Computed volume per atom and density for crystals of space group P-3m1

For 8 crystals of space group P-3m1, the table gives the volume per atom and density as calculated with LDA in SIESTA.

| crystal | volume per atom (Å³) | density (g/cm³) |
|---|---|---|
| Nb2CN | 10.61 | 8.288 |
| In3Cu2 | 18.41 | 8.508 |
| Li2GaBiO4 | 13.54 | 5.468 |
| BaLi2S2 | 21.61 | 3.309 |
| TaSn2Se6 | 23.25 | 7.081 |
| HfSnSe4 | 24.30 | 6.984 |
| CaMg2N2 | 12.73 | 3.045 |
| GaIn2As3 | 21.21 | 6.838 |

In the table, the largest volume per atom belongs to HfSnSe4 (24.30 Å³) and the smallest volume per atom to Nb2CN (10.61 Å³). The data show no clear connection between the volume per atom and the density. The relation used is density = mean atomic mass / volume per atom, with mass in u, volume in Å³, and a factor of 1.6605 to obtain g/cm³. Nearly equal volume per atom does not imply similar density: BaLi2S2 and GaIn2As3 have 21.61 Å³ and 21.21 Å³, but 3.309 g/cm³ and 6.838 g/cm³.

LDA tends to give slightly smaller volumes than measured, and correspondingly slightly high densities.